Outward shift of the neighbours, maximum shift of a host atom and defect formation energy of point defects in crystals that contain silicon, as calculated

The table below lists 12 point defects in crystals that contain silicon with their outward shift of the neighbours, maximum shift of a host atom and defect formation energy. All of these values come from PBEsol calculations run in GPAW.

```
crystal   crystal structure                                                       defect  mean outward shift of neighbours (Å)  max. shift of a host atom (Å)  defect formation energy (eV)
Si5Ge2                   Cm                  Si vacancy (site 1 of 10), cell of 27 atoms                                  -0.6                            1.9                         2.965
Ge2SiN4                Imma                                 Si vacancy, cell of 27 atoms                                   0.4                            0.7                         8.933
Si5Ge                  Imm2         Si vacancy (next to 2 Ge and 2 Si), cell of 29 atoms                                  -0.3                            0.4                         3.138
Si3GeC2                P3m1             Ge-on-C antisite (site 2 of 2), cell of 24 atoms                                   0.4                            0.4                         1.164
Si2Ge9Sn               P3m1            Sn-on-Si antisite (site 1 of 2), cell of 36 atoms                                   0.2                            0.2                         0.001
Ta2Si                I4/mcm                                 Ta vacancy, cell of 23 atoms                                   0.0                            0.2                         3.215
Rh3Si2                P-3m1           Si-on-Rh antisite (11-fold site), cell of 30 atoms                                   0.0                            0.1                         1.140
Si2GeSn                Pmm2            Ge-on-Sn antisite (site 2 of 2), cell of 24 atoms                                  -0.1                            0.1                        -0.176
Si3Ge5                 P3m1            Ge-on-Si antisite (site 2 of 3), cell of 32 atoms                                   0.0                            0.0                         0.080
Si4Ge5Sn                 Cm            Si-on-Ge antisite (site 3 of 5), cell of 30 atoms                                   0.0                            0.0                        -0.010
SiGe                     Cm  Ge-on-Si antisite (next to 3 Ge and 1 Si), cell of 36 atoms                                   0.0                            0.0                         0.022
Si2Ge2Sn                 Cm  Si-on-Ge antisite (next to 3 Si and 1 Sn), cell of 30 atoms                                   0.0                            0.0                         0.062
```

Of all the crystals here, the Si vacancy in Ge2SiN4 has the highest defect formation energy, at 8.933 eV, and the Ge-on-Sn antisite in Si2GeSn has the lowest, at -0.176 eV. In general, a higher defect formation energy comes with a larger maximum shift of a host atom in this table, with some exceptions. Not every pair fits. For the Ge-on-Si antisite in Si3Ge5 the defect formation energy is 0.080 eV and for the Sn-on-Si antisite in Si2Ge9Sn it is 0.001 eV, so the Ge-on-Si antisite in Si3Ge5 is ahead there. Its maximum shift of a host atom, however, is smaller: 0.0 Å for the Ge-on-Si antisite in Si3Ge5, 0.2 Å for the Sn-on-Si antisite in Si2Ge9Sn. Look also at the Ge-on-Si antisite in SiGe and the Ge-on-Sn antisite in Si2GeSn. Here the Ge-on-Si antisite in SiGe has the higher defect formation energy, 0.022 eV against -0.176 eV, while its maximum shift of a host atom, at 0.0 Å, is smaller than that of the Ge-on-Sn antisite in Si2GeSn, which is 0.1 Å. Group the crystals into those that contain tin, 4 of them, and the others. The mean defect formation energy is -0.031 eV for the first group and 2.582 eV for the second.

The energies refer to neutral defects, where atoms are exchanged with the pure elements.